## Calculated transverse speed of sound and elastic constant C13 of crystals that contain gold

For 10 crystals that contain gold, VASP calculations at the PBEsol level give the transverse speed of sound and elastic constant C13 shown below.

| crystal | structure | transverse speed of sound (km/s) | C13 (GPa) |
|---|---|---|---|
| KAuTe | P6_3/mmc | 1.602 | 10.5 |
| LiAuI2 | R3m | 1.001 | 16.5 |
| KAuF4 | I4/mcm | 1.413 | 20.4 |
| Ba2AuPtAs2 | P-6m2 | 1.919 | 30.6 |
| In2Au | CdI2 type | 1.146 | 58.4 |
| InAuSb | P4/nmm | 1.092 | 66.2 |
| InAg2Au | P3m1 | 1.452 | 87.1 |
| Ag3Au | P4/mmm | 1.640 | 117.3 |
| NiAu2Sn | P4/mmm | 1.303 | 130.9 |
| ZnNiAu2 | P4/mmm | 1.864 | 152.1 |

The highest elastic constant C13 belongs to ZnNiAu2 (152.1 GPa), the lowest to KAuTe (10.5 GPa). Sorting by elastic constant C13 leaves the transverse speed of sound without a clear pattern.